The values in the following table, the change in volume per atom and distance to the site's neighbours of 17 point defects in crystals that contain oxygen, were obtained from MACE-MPA-0 calculations in MACE.

| crystal | crystal structure | defect | change in volume (%) | mean distance to neighbours (Å) |
|---|---|---|---|---|
| Ta2O5 | Pmmn | 10% Ge | 10.7 | 2.699 |
| AlGaO3 | R3c | 16.7% F | 8.6 | 2.247 |
| MgO | rock salt | 12.5% Au | 7.4 | 2.309 |
| SiSn3O8 | R-3 | Bi-doped, cell of 24 atoms | 3.7 | 2.311 |
| Ba3ZrNb2O9 | P-3m1 | 16.7% Bi | 3.5 | 2.295 |
| In2O3 | R-3c | Se-doped, cell of 40 atoms | 3.3 | 2.515 |
| Mg2Zn5O7 | R3m | Ag-doped, cell of 42 atoms | 1.6 | 2.265 |
| ZnSnO3 | R3c | Cd-doped, cell of 40 atoms | 1.4 | 2.184 |
| Zr3HfO8 | I-42m | 8.33% Y | 1.3 | 2.255 |
| Ga4SiSnO10 | Amm2 | 5% N | 1.3 | 1.921 |
| ZrHfGe2O8 | I-4 | N-doped, cell of 24 atoms | 0.8 | 1.810 |
| Sc6TeO12 | R-3 | In-doped, cell of 38 atoms | 0.8 | 2.208 |
| Ba2ZrTiO6 | Fm-3m | Hf-doped, cell of 40 atoms | −0.4 | 2.111 |
| Ag5Pb2O6 | P-31m | C-doped, cell of 26 atoms | −0.8 | 2.178 |
| WO3 | P4/nmm | As-doped, cell of 32 atoms | −2.1 | 1.828 |
| TaInO4 | Cmmm | Si-doped, +2% biaxial strain in the (100) plane, cell of 24 atoms | −2.6 | 1.963 |
| InCu3O2 | P2 | 12.5% N | −4.5 | 1.849 |

At 10.7 %, the change in volume per atom of Ta2O5 with 10% Ge is the largest in the table. At the other end stands InCu3O2 with 12.5% N, whose change in volume per atom of −4.5 % is the smallest. On the whole, the distance to the site's neighbours is larger where the change in volume per atom is larger, although the rule is not strict. AlGaO3 with 16.7% F and Se-doped In2O3 provide a counterexample. The change in volume per atom of AlGaO3 with 16.7% F is larger (8.6 % against 3.3 %), but the distance to the site's neighbours of AlGaO3 with 16.7% F is smaller (2.247 Å against 2.515 Å). The comparison of N-doped ZrHfGe2O8 and Si-doped TaInO4 gives one more exception, because N-doped ZrHfGe2O8 has the larger change in volume per atom (0.8 % against −2.6 %) and still a distance to the site's neighbours that is smaller, namely 1.810 Å for N-doped ZrHfGe2O8 compared with 1.963 Å for Si-doped TaInO4.